## Table of minimum optical phonon frequency and refractive index for crystals of space group Fddd

Using the unnamed code with r2SCAN, minimum optical phonon frequency and refractive index were computed for 6 crystals of space group Fddd, and these values make up the table below.

```
crystal     min. optical phonon at Γ (cm⁻¹)  long-wavelength refractive index
Na2SO4                                 83.6                             1.480
Li2SO4                               -123.1                             1.559
K2Na2GeSe4                             11.4                             2.000
K2Li2GeSe4                             11.7                             2.152
K2Ag2GeSe4                             22.3                             2.370
K2Au2GeSe4                             22.3                             2.376
```

The minimum optical phonon frequency ranges from -123.1 cm⁻¹ for Li2SO4 up to 83.6 cm⁻¹ for Na2SO4. No clear connection between minimum optical phonon frequency and refractive index can be read from these values.

In the table, a negative frequency stands for an imaginary one. An imaginary frequency means that the structure is not stable in this form.